Listed here are 19 films that contain aluminium together with their mean nearest-neighbour distance, work function and surface energy. The values come from PBEsol calculations run in the unnamed code.

| crystal | crystal structure | film | mean nearest-neighbour distance (Å) | work function (eV) | surface energy (J/m²) |
|---|---|---|---|---|---|
| La2Al2I(11-20) | P6_3/mmc | 8.7 Å | 2.9533 | 3.35 | 0.978 |
| TiAl(010) | C2/m | 7.3 Å | 2.6695 | 3.52 | 2.049 |
| BaAl4(100) | I4/mmm | 11.3 Å | 2.8271 | 3.53 | 0.902 |
| LaYAl6(11-20) | P-6m2 | 6.4 Å | 2.8081 | 3.61 | 1.342 |
| SrAlGe(11-20) | P-6m2 | 12.9 Å | 2.7660 | 3.80 | 0.897 |
| ThLuAl6(11-20) | P-6m2 | 6.3 Å | 2.8025 | 3.87 | 1.527 |
| TiAlMoC(11-20) | P-3m1 | 4.5 Å | 2.1963 | 3.87 | 2.788 |
| MgAl5(010) | C2/m | 5.8 Å | 2.8078 | 4.08 | 0.979 |
| Al2CuRh(010) | C2/m | 7.1 Å | 2.5064 | 4.25 | 1.843 |
| TaAl3(100) | I4/mmm | 7.7 Å | 2.6925 | 4.41 | 2.183 |
| Al2CuAg(110) | Pmmm | 8.2 Å | 2.5920 | 4.45 | 1.070 |
| Al3CoNi2(10-10) | P-3m1 | 7.0 Å | 2.3723 | 4.49 | 2.213 |
| Al4CuPt(11-20) | R-3m | 6.2 Å | 2.4638 | 4.54 | 1.498 |
| Al5Cu3Ru2(100) | C2/m | 12.1 Å | 2.4759 | 4.60 | 2.306 |
| TiAlRu2(110) | P4/mmm | 4.3 Å | 2.5170 | 4.65 | 2.649 |
| TiTaAl2Ru4(11-20) | R-3m | 10.7 Å | 2.5624 | 4.65 | 2.736 |
| TiNbAl2Ru4(11-20) | R-3m | 4.3 Å | 2.4901 | 4.67 | 2.652 |
| Al2Ru(010) | Fddd | 12.0 Å | 2.5466 | 4.83 | 2.632 |
| Al6CoNiRu4(010) | Cmmm | 6.2 Å | 2.5066 | 4.90 | 2.460 |

On the whole, the surface energy and the work function rise together: a higher surface energy mostly goes with a larger work function. For TiAlMoC(11-20) and Al4CuPt(11-20), the relation is reversed. The surface energy of TiAlMoC(11-20) is higher (2.788 J/m² against 1.498 J/m²), but its work function is smaller (3.87 eV against 4.54 eV). For TiAlMoC(11-20) and TiTaAl2Ru4(11-20), the surface energy is almost the same (2.788 J/m² against 2.736 J/m²), whereas the work function differs clearly (3.87 eV against 4.65 eV).